# Tungsten-doped crystals that contain molybdenum: change in volume per atom, density of states near the Fermi level and distance to the site's neighbours

The table lists the change in volume per atom, density of states near the Fermi level and distance to the site's neighbours of 8 tungsten-doped crystals that contain molybdenum. All values were calculated with PBE in the unnamed code.

```
crystal	crystal structure	defect	change in volume (%)	DOS within 0.4 eV of the Fermi level (states/eV per atom)	mean distance to neighbours (Å)
TiMoN2	P6_3/mmc	W-doped, cell of 32 atoms	0.10	0.53	2.17
Al2Mo	P4/mmm	W-doped, cell of 36 atoms	0.10	0.44	2.69
NbMoN2	Pmm2	W-doped, cell of 32 atoms	-0.35	0.42	2.18
Ti3Al2Mo3C4	P3m1	W-doped, cell of 48 atoms	0.00	0.42	2.11
ReMoTe2S2	Imm2	W-doped, cell of 24 atoms	0.00	0.41	2.36
NiMoP2	P6_3/mmc	W-doped, cell of 32 atoms	0.08	0.34	2.55
TaMoCN	P3m1	W-doped, cell of 32 atoms	-0.61	0.33	2.24
VMoN2	P6_3/mmc	W-doped, cell of 32 atoms	1.15	0.32	2.10
```

At one end of the density of states near the Fermi level column stands W-doped TiMoN2 with 0.53 states/eV per atom. At the other end stands W-doped VMoN2 with 0.32 states/eV per atom. The distance to the site's neighbours and the density of states near the Fermi level show no clear relation in this table. The distance to the site's neighbours alone does not settle the density of states near the Fermi level. W-doped Ti3Al2Mo3C4 and W-doped VMoN2 are close in distance to the site's neighbours (2.11 Å, 2.10 Å) yet differ clearly in density of states near the Fermi level (0.42 states/eV per atom, 0.32 states/eV per atom).